The formation energy and volume per atom of 12 crystals that contain magnesium were calculated with MACE-MPA-0, using MACE, and are given in the table.

```
crystal                    formation energy (eV/atom)  volume per atom (Å³)
MgSnO3 (cubic perovskite)                     -1.6243                 13.01
KMgSb (P6_3mc)                                -0.3948                 40.87
MgAuP (Pnma)                                  -0.3041                 17.81
MgPb2TeSe2 (Immm)                             -0.6624                 28.87
Ba2Ca2MgPd3O8 (P4/mmm)                        -1.8039                 16.32
LaLuMgO4 (Aem2)                               -3.3261                 13.09
MgZn3O4 (I-42m)                               -1.8678                 12.34
MgAlGaO4 (Imma)                               -2.6994                 10.22
MgCdCuO3 (Cm)                                 -1.4382                 13.50
MgIn4CdO8 (F-43m)                             -1.8072                 13.84
MgZn2HgO4 (Cm)                                -1.5201                 13.67
MgZn4CdO6 (C2)                                -1.6855                 13.03
```

On the whole, formation energy follows volume per atom: the larger the volume per atom, the higher the formation energy, with exceptions. Compare Ba2Ca2MgPd3O8 and MgCdCuO3. Ba2Ca2MgPd3O8 has a larger volume per atom (16.32 Å³ vs 13.50 Å³), but its formation energy is lower: -1.8039 eV/atom vs -1.4382 eV/atom. MgIn4CdO8 is another exception: its volume per atom is larger than that of MgSnO3 (13.84 Å³ against 13.01 Å³), yet its formation energy is lower (-1.8072 eV/atom against -1.6243 eV/atom). The 9 crystals that contain oxygen have a mean volume per atom of 13.22 Å³, the rest 29.18 Å³. Volume per atom is largest for KMgSb (40.87 Å³) and smallest for MgAlGaO4 (10.22 Å³). For MgSnO3 and LaLuMgO4, volume per atom nearly matches (13.01 Å³ vs 13.09 Å³), but formation energy does not (-1.6243 eV/atom vs -3.3261 eV/atom).